### Barium vacancies in crystals that contain oxygen: outward shift of the neighbours, defect formation energy and maximum shift of a host atom

Calculations with PBEsol in VASP gave outward shift of the neighbours, defect formation energy and maximum shift of a host atom for 10 barium vacancies in crystals that contain oxygen, as tabulated below.

<table>
<tr><th>crystal</th><th>crystal structure</th><th>defect</th><th>mean outward shift of neighbours (Å)</th><th>defect formation energy (eV)</th><th>max. shift of a host atom (Å)</th></tr>
<tr><td>BaTiO3</td><td>P4mm</td><td>Ba vacancy, cell of 39 atoms</td><td>0.04</td><td>8.868</td><td>0.1</td></tr>
<tr><td>Ba2SrHf3O9</td><td>Cmmm</td><td>Ba vacancy, cell of 29 atoms</td><td>0.11</td><td>8.760</td><td>0.2</td></tr>
<tr><td>Ba2TiSnO6</td><td>Amm2</td><td>Ba vacancy, cell of 29 atoms</td><td>0.06</td><td>9.038</td><td>0.1</td></tr>
<tr><td>Ba4Ta2O9</td><td>P6_3/m</td><td>Ba vacancy (site 3 of 3), cell of 29 atoms</td><td>−0.06</td><td>8.544</td><td>1.3</td></tr>
<tr><td>Ba3Mo2O7</td><td>I4/mmm</td><td>Ba vacancy (9-fold site), cell of 23 atoms</td><td>0.03</td><td>2.907</td><td>0.1</td></tr>
<tr><td>Ba2ZrTaO6</td><td>Fm-3m</td><td>Ba vacancy, cell of 39 atoms</td><td>0.07</td><td>1.976</td><td>0.1</td></tr>
<tr><td>Ba2CdWO6</td><td>Fm-3m</td><td>Ba vacancy, cell of 29 atoms</td><td>0.09</td><td>8.852</td><td>0.1</td></tr>
<tr><td>Ba2TiTaO6</td><td>P4/mmm</td><td>Ba vacancy, cell of 29 atoms</td><td>0.04</td><td>3.432</td><td>0.2</td></tr>
<tr><td>Ba2SO</td><td>R-3m</td><td>Ba vacancy, cell of 27 atoms</td><td>0.30</td><td>6.332</td><td>0.4</td></tr>
<tr><td>Ba3HfNb2O9</td><td>P4/mmm</td><td>Ba vacancy (site 2 of 2), cell of 29 atoms</td><td>0.03</td><td>3.311</td><td>0.1</td></tr>
</table>

No clear link between outward shift of the neighbours and defect formation energy appears in these data. The largest outward shift of the neighbours in the table belongs to the Ba vacancy in Ba2SO at 0.30 Å, the smallest to the Ba vacancy in Ba4Ta2O9 at −0.06 Å. The defects carry no charge. Atoms removed or added are exchanged with the pure elements.